Sheets that contain molybdenum: energy above the bulk, mean nearest-neighbour distance and layer spacing

The energy above the bulk, mean nearest-neighbour distance and layer spacing given here for 13 sheets that contain molybdenum came from PET-MAD-S 1.6+D3(BJ) calculations run in UPET 0.3.1.

| crystal | form | energy above the bulk (J/m²) | mean nearest-neighbour distance (Å) | layer spacing (Å) |
|---|---|---|---|---|
| V2MoSiO10 | 2 layers | 0.597 | 1.6600 | 4.4883 |
| MoPBr | 3 layers | 0.591 | 2.4806 | 6.3591 |
| MoAsBr | 4 layers | 0.572 | 2.5559 | 6.5908 |
| W2Mo2Se3S5 | 2 layers | 0.508 | 2.4300 | 6.3161 |
| NbReMoS6 | 2 layers | 0.496 | 2.4013 | 6.1227 |
| Mo2TeS3 | 2 layers | 0.487 | 2.4476 | 7.0190 |
| WMoO4 | 3 layers | 0.476 | 2.0118 | 5.1708 |
| Mo2SeS3 | 3 layers | 0.465 | 2.4224 | 6.3032 |
| MoTeSe | 3 layers | 0.462 | 2.5988 | 6.8020 |
| TiMo3Se2S6 | 2 layers | 0.461 | 2.4235 | 6.2210 |
| MoSe2 | 4 layers | 0.455 | 2.5249 | 6.5722 |
| Mo2TeSe2S | 2 layers | 0.452 | 2.4897 | 6.9895 |
| Mo2Se3S | 2 layers | 0.446 | 2.4648 | 6.5076 |

Of all entries, MoTeSe had the largest mean nearest-neighbour distance, at 2.5988 Å, and V2MoSiO10 the smallest, at 1.6600 Å. Where the layer spacing was larger, the mean nearest-neighbour distance was mostly larger too. Not every pair followed it. Mo2TeS3 had a larger layer spacing than MoSe2 (7.0190 Å against 6.5722 Å), but a mean nearest-neighbour distance of 2.4476 Å, which was smaller than the 2.5249 Å of MoSe2. Another exception was found for Mo2TeSe2S, which had a larger layer spacing than MoAsBr (6.9895 Å and 6.5908 Å) but a mean nearest-neighbour distance that was smaller (2.4897 Å and 2.5559 Å).